### Chromium-doped crystals, maximum atomic spin moment and change in volume per atom

We ran rev-vdW-DF2 calculations in VASP 6.6.1 for 17 chromium-doped crystals. The table gives the resulting maximum atomic spin moment and change in volume per atom for each of them.

| crystal | crystal structure | defect | max. spin moment of an atom (μB) | change in volume (%) |
|---|---|---|---|---|
| NiH2O2 | P-3m1 | Cr-doped, cell of 45 atoms | 2.837 | 1.060 |
| NiTe2 | C2/m | Cr-doped, −0.75% biaxial strain in the (10-10) plane, cell of 24 atoms | 2.700 | 0.931 |
| PtSe2 | CdI2 type | Cr-doped, cell of 27 atoms | 2.726 | 0.340 |
| FeI2 | CdI2 type | Cr-doped, cell of 24 atoms | 3.332 | 0.235 |
| PtTeSe | P3m1 | Cr-doped, cell of 27 atoms | 2.712 | 0.211 |
| ZrTaTe4 | P-3m1 | Cr-doped, cell of 24 atoms | 2.721 | -0.013 |
| HfVS4 | P-3m1 | Cr-doped, cell of 24 atoms | 2.560 | -0.044 |
| Pt3Se5S | P3m1 | Cr-doped, cell of 36 atoms | 2.810 | -0.124 |
| NbSnS4 | P3m1 | Cr-doped, cell of 24 atoms | 2.647 | -0.161 |
| PtSeS | P3m1 | Cr-doped, cell of 27 atoms | 2.665 | -0.173 |
| NbWTe2Se2 | P-6m2 | Cr-doped, cell of 24 atoms | 0.375 | -0.674 |
| VWS4 | P-6m2 | Cr-doped, cell of 24 atoms | 0.793 | -1.228 |
| TaPtSe4 | P-3m1 | Cr-doped, cell of 24 atoms | 2.685 | -1.706 |
| PtSnS4 | P3m1 | Cr-doped, cell of 24 atoms | 2.573 | -1.728 |
| HfWSe2S2 | P3m1 | Cr-doped, cell of 24 atoms | 2.076 | -3.013 |
| GeSe2 | CdI2 type | Cr-doped, cell of 27 atoms | 2.417 | -3.570 |
| PtSnSe4 | P-3m1 | Cr-doped, cell of 24 atoms | 2.693 | -4.034 |

Looking at the maximum atomic spin moment column, the values range from 0.375 μB for Cr-doped NbWTe2Se2 up to 3.332 μB for Cr-doped FeI2. Crystals with a larger change in volume per atom mostly have a larger maximum atomic spin moment as well. This does not hold for Cr-doped NbWTe2Se2 and Cr-doped PtSnSe4. The change in volume per atom of Cr-doped NbWTe2Se2 is larger (-0.674 % against -4.034 %), but its maximum atomic spin moment of 0.375 μB is smaller than the 2.693 μB of Cr-doped PtSnSe4.